We ran r2SCAN calculations in VASP 6.6.1 for 7 crystals of four elements, and the table shows the resulting mean nearest-neighbour distance and minimum direct gap. Unlike the other columns, the mean atomic mass is worked out from the formula alone.

```
crystal             mean nearest-neighbour distance (Å)  mean atomic mass (u)  minimum direct gap (eV)
NaSiNO (R3m)                                       1.77                    20                     0.26
Si2GeSnSe8 (P3)                                    2.30                    73                     0.37
CdSnPbSe3 (P3m1)                                   2.95                   113                     0.55
Zn3Pb3Te5Se (P3m1)                                 2.78                   128                     0.71
CsNa2CuSe2 (P4mm)                                  2.70                    67                     0.89
Zn3Cd2Se2S3 (R3m)                                  2.39                    68                     1.75
Li2HfTeO6 (R3)                                     1.94                    42                     4.33
```

At the upper end of the mean nearest-neighbour distance range is CdSnPbSe3, with 2.95 Å. At the lower end is NaSiNO, with 1.77 Å. As a rule of thumb for this set, the larger the mean nearest-neighbour distance, the higher the mean atomic mass, with some exceptions. The trend does not hold for CsNa2CuSe2 and Si2GeSnSe8. CsNa2CuSe2 has a larger mean nearest-neighbour distance than Si2GeSnSe8 (2.70 Å and 2.30 Å). Its mean atomic mass of 67 u is still lower than the 73 u of Si2GeSnSe8.